Results for crystals that contain gallium: mean nearest-neighbour distance, estimated Vickers hardness and Debye temperature

The table below lists the mean nearest-neighbour distance, estimated Vickers hardness and Debye temperature of 13 crystals that contain gallium. All values were calculated with MACE-MPA-0+D3(BJ) in MACE 0.3.16.

| crystal | structure | mean nearest-neighbour distance (Å) | estimated Vickers hardness (GPa) | elastic Debye temperature (K) |
|---|---|---|---|---|
| Ga3InSb4 | P-43m | 2.683 | 3 | 215 |
| Al2Ga2InSb5 | R3m | 2.668 | 3 | 228 |
| GaIn3Sb2As2 | P-4m2 | 2.663 | 3 | 205 |
| AlGa5Sb2As4 | P1 | 2.489 | 5 | 277 |
| AlGaInAs3 | P3m1 | 2.479 | 4 | 271 |
| Ga4Sb2AsP | Pm | 2.461 | 5 | 290 |
| AlGa5As6 | C222 | 2.454 | 6 | 316 |
| Al4GaAs5 | Imm2 | 2.453 | 5 | 349 |
| Al3Ga2InAs5P | Cm | 2.428 | 5 | 324 |
| Ga3AsP2 | I-4m2 | 2.382 | 6 | 362 |
| GaAlP2 | P-4m2 | 2.359 | 6 | 440 |
| GaIn5N6 | P3m1 | 2.112 | 8 | 384 |
| Ga2InN3 | Imm2 | 1.978 | 12 | 492 |

The mean nearest-neighbour distance ranges from 1.978 Å for Ga2InN3 to 2.683 Å for Ga3InSb4. In general, the mean nearest-neighbour distance tends to be smaller where the Debye temperature is higher. A counterexample is provided by Ga3InSb4 and GaIn3Sb2As2. With a Debye temperature of 215 K, Ga3InSb4 exceeds the 205 K of GaIn3Sb2As2 in this respect, yet its mean nearest-neighbour distance is larger: 2.683 Å, as opposed to 2.663 Å for GaIn3Sb2As2.